I calculated the Fermi velocity and maximum atomic spin moment of 7 crystals that contain nitrogen with AM05, using VASP 6.6.1, and put the results in the table below. The mean atomic mass isn't a calculated result. It follows directly from the formula.

```
crystal  structure  mean Fermi velocity (×10⁵ m/s)  mean atomic mass (u)  max. spin moment of an atom (μB)
MnN      rock salt                           5.049                  34.5                               2.5
CrInCN      P4/mmm                           3.414                  48.2                               2.7
TaCrCN         R3m                           3.365                  64.7                               2.0
CrWN2         Imm2                           3.077                  66.0                               1.0
CrN      rock salt                           2.941                  33.0                               1.5
MnN       wurtzite                           2.720                  34.5                               1.2
TiCrCN         R3m                           2.050                  31.5                               1.0
```

I see a tendency for a larger maximum atomic spin moment to come with a higher Fermi velocity, with a few entries that don't follow it. I'd point to MnN (wurtzite) and CrWN2 as one exception. The maximum atomic spin moment is 1.2 μB for MnN (wurtzite) and 1.0 μB for CrWN2, while the Fermi velocity is 2.720 ×10⁵ m/s for MnN (wurtzite) and 3.077 ×10⁵ m/s for CrWN2, so the Fermi velocity of MnN (wurtzite) is lower despite its larger maximum atomic spin moment.